# Crystals of four elements: density, mean nearest-neighbour distance and net spin moment per atom

For 16 crystals of four elements, the density, mean nearest-neighbour distance and net spin moment per atom were computed with PBE, using VASP 6.6.1. The results are given in the table.

```
crystal      structure  density (g/cm³)  mean nearest-neighbour distance (Å)  net moment per atom (μB)
HfFe2SnSb         I4mm            9.172                                2.688                      0.00
BaFeCuAs2        I-4m2            6.288                                2.645                      0.00
MgNiPd2O4         C2/m            6.617                                1.952                      0.01
La4Al3FeO12      Im-3m            6.617                                2.059                      0.05
Cr6CoRuN2       P4/mmm            7.678                                2.044                      0.13
Sr2ZrRuO6       P4/mcc            5.772                                2.146                      0.20
ZrMnAlCo         F-43m            6.843                                2.635                      0.24
Co3Pd3Si2Ge        P-6            8.817                                2.388                      0.26
Mg3ZnCoO5         Imm2            4.748                                2.120                      0.30
NdCoNi2B4           Pm            7.145                                1.995                      0.41
BaCo2Bi2O       P4/mmm            8.395                                2.527                      0.55
LiFePO4           Pnma            3.522                                1.705                      0.57
La2CrFeO6          R-3            6.573                                2.074                      0.76
MnNi4Pd2Pt        Pmmm           11.123                                2.605                      0.87
MnGaNiPt         F-43m           11.405                                2.616                      1.04
MnCoNiSi         F-43m            7.319                                2.454                      1.16
```

In this table there is no clear relation between the density and the net spin moment per atom. The 4 crystals that contain manganese have a mean net spin moment per atom of 0.83 μB, compared with 0.27 μB for the others.